I ran LDA calculations in VASP 6.6.1 for 13 crystals that contain gallium, and the table gives their minimum direct gap, density and mean nearest-neighbour distance. I did not calculate the mean atomic mass. It comes directly from the chemical formula.

```
crystal,structure,minimum direct gap (eV),density (g/cm³),mean atomic mass (u),mean nearest-neighbour distance (Å)
AlGa3O6,R-3,3.8,6.00,33.21,1.8900
Al3Ga3WO12,R3,3.1,6.23,35.05,1.8804
NbGaO4,P-4m2,2.4,6.34,37.77,1.9154
GaN,R-3m,1.3,6.02,41.87,1.7284
Y2AlGa2InN6,P1,2.4,5.65,45.26,1.9745
GaInGeO4,R3m,1.7,6.03,45.88,2.0103
Y6AlGaN8,C2/m,0.7,6.09,46.39,2.2980
Y2GaInS6,P-6m2,0.4,4.06,55.47,2.4892
GaIn2P3,I-4m2,0.8,4.72,65.38,2.4409
AlGa6InAs6P2,Cm,0.6,5.02,66.98,2.4016
Ga3AlAs4,P3m1,0.6,5.01,66.98,2.4310
SrGaSnH,P3m1,0.7,5.59,69.27,2.1541
La2AlGaSe6,C2/m,0.3,6.01,84.84,2.5601
```

The largest mean nearest-neighbour distance in the table belongs to La2AlGaSe6 (2.5601 Å), the smallest to GaN (1.7284 Å). Crystals with a larger minimum direct gap mostly have a smaller mean nearest-neighbour distance.

An exception to this is NbGaO4. Its minimum direct gap (2.4 eV) is larger than that of GaN (1.3 eV), yet its mean nearest-neighbour distance (1.9154 Å) is larger than the 1.7284 Å of GaN. The same kind of exception appears when I compare GaIn2P3 with AlGa6InAs6P2. The minimum direct gap of GaIn2P3 is 0.8 eV and that of AlGa6InAs6P2 is 0.6 eV, so GaIn2P3 has the larger minimum direct gap. Even so, the mean nearest-neighbour distance of GaIn2P3 (2.4409 Å) is larger than that of AlGa6InAs6P2 (2.4016 Å).